Calculated defect formation energy and maximum shift of a host atom of point defects in crystals that contain molybdenum

Listed are 17 point defects in crystals that contain molybdenum with their defect formation energy and maximum shift of a host atom, all computed at the PET-OMat-S level in UPET 0.3.1.

\begin{tabular}{lrrrr}
\hline
crystal & crystal structure & defect & defect formation energy (eV) & max. shift of a host atom (Å) \\
\hline
W2MoS6 & – & Mo-on-S antisite (next to 2 Mo and 1 W), sheet, cell of 27 atoms & 5.3 & 0.06 \\
TaWMoN3 & R3 & C interstitial, cell of 25 atoms & 3.8 & 0.65 \\
GaMo4S8 & F-43m & S vacancy (3-fold site), cell of 25 atoms & 3.6 & 0.10 \\
Ti3MoSi8 & Imm2 & Ti vacancy (site 2 of 2), cell of 35 atoms & 2.6 & 0.21 \\
MoP & WC type & B interstitial, cell of 37 atoms & 2.4 & 0.14 \\
GaMo4Se4S4 & Cm & Ga interstitial, cell of 27 atoms & 2.1 & 0.22 \\
ZrMoTe8 & P422 & Te-on-Mo antisite, cell of 40 atoms & 2.1 & 0.26 \\
WMoSiC & P3m1 & C interstitial, cell of 37 atoms & 1.9 & 0.17 \\
NbMoN2 & P-6m2 & H interstitial, cell of 37 atoms & 1.6 & 0.07 \\
Fe3Mo & P6\_3/mmc & Mo-on-Fe antisite, cell of 24 atoms & 1.0 & 0.15 \\
AlPtMo6 & Pm-3 & Mo-on-Pt antisite, cell of 32 atoms & 0.7 & 0.01 \\
WMo3N4 & P-3m1 & Mo vacancy (site 2 of 2), cell of 31 atoms & -0.1 & 0.09 \\
TiTaAl12Mo2 & I4/mmm & Ta-on-Mo antisite, cell of 32 atoms & -0.2 & 0.02 \\
Ti4AlMo2Sn & R-3m & Al-on-Sn antisite, cell of 32 atoms & -0.3 & 0.06 \\
CrMoN2 & Pmm2 & Cr-on-Mo antisite, cell of 32 atoms & -0.4 & 0.04 \\
TiMoC2 & R-3m & Ti-on-Mo antisite, cell of 28 atoms & -1.9 & 0.02 \\
TiMoN2 & P-6m2 & Ti-on-Mo antisite, cell of 36 atoms & -2.5 & 0.03 \\
\hline
\end{tabular}

Crystals with a higher defect formation energy mostly have a larger maximum shift of a host atom. Against this, the Mo-on-S antisite in W2MoS6 has a higher defect formation energy than the C interstitial in WMoSiC (5.3 eV against 1.9 eV) but a smaller maximum shift of a host atom (0.06 Å against 0.17 Å).

Of the crystals, 4 contain tungsten. Their mean maximum shift of a host atom is 0.24 Å, against 0.10 Å for the rest. The maximum shift of a host atom is largest for the C interstitial in TaWMoN3 and smallest for the Mo-on-Pt antisite in AlPtMo6, at 0.65 Å and 0.01 Å. Defect energies are for neutral defects, with atoms exchanged with the pure elements.